### Volume per atom, Young's modulus, formation energy and density of crystals of three elements

For 7 crystals of three elements I calculated the volume per atom, Young's modulus, formation energy and density with PET-OMat-S, running the calculations in UPET. The table lists the results.

| crystal | volume per atom (Å³) | Young's modulus (GPa) | formation energy (eV/atom) | density (g/cm³) |
|---|---|---|---|---|
| Li2TiAl (Heusler) | 14.9 | 94.10 | 0.07 | 2.5 |
| TiAlAs (Fdd2) | 16.0 | 178.63 | −0.54 | 5.2 |
| Al2Cu2Pt (C2/m) | 13.6 | 128.15 | −0.51 | 9.2 |
| Co4SiGe7 (C2) | 14.4 | 154.89 | −0.18 | 7.4 |
| MnCoNi2 (F-43m) | 11.4 | 127.34 | 0.05 | 8.4 |
| Hf2Ti5N7 (C2/m) | 10.3 | 358.29 | −1.78 | 8.0 |
| TaAl2Ag (I4/mmm) | 16.8 | 117.92 | 0.12 | 8.5 |

In this table Hf2Ti5N7 reaches the highest Young's modulus, 358.29 GPa, while Li2TiAl has the lowest Young's modulus, 94.10 GPa. As a rule, the formation energy is lower where the Young's modulus is higher, though not in every case.

Against this tendency, the formation energy of Co4SiGe7 (−0.18 eV/atom) is higher than that of Al2Cu2Pt (−0.51 eV/atom), although Co4SiGe7 has a higher Young's modulus (154.89 GPa against 128.15 GPa). I split the table into the 4 crystals that contain aluminium and the others. The mean Young's modulus is 129.70 GPa for the first group and 213.51 GPa for the second.